## Single layers: band gap, electron affinity and ionisation energy

Calculated here with LDA in VASP 6.6.1: band gap, electron affinity and ionisation energy of 6 single layers, one row per crystal.

```
crystal   band gap (eV)  electron affinity (eV)  ionisation energy (eV)
ZnCd3F8            3.66                     5.1                   8.772
GaS                2.49                     3.9                   6.435
ZnCd3I8            2.16                     4.1                   6.255
HgI2               1.88                     4.3                   6.191
Ga3TeSeS           1.72                     4.0                   5.684
Sn2Se3S            0.67                     5.6                   6.228
```

On the whole, band gap and ionisation energy rise together. Where the band gap is larger, the ionisation energy is mostly higher too. Compared with Sn2Se3S, HgI2 has a larger band gap, 1.88 eV against 0.67 eV, and nevertheless a lower ionisation energy, 6.191 eV against 6.228 eV. The largest band gap in the table belongs to ZnCd3F8 (3.66 eV), the smallest band gap to Sn2Se3S (0.67 eV).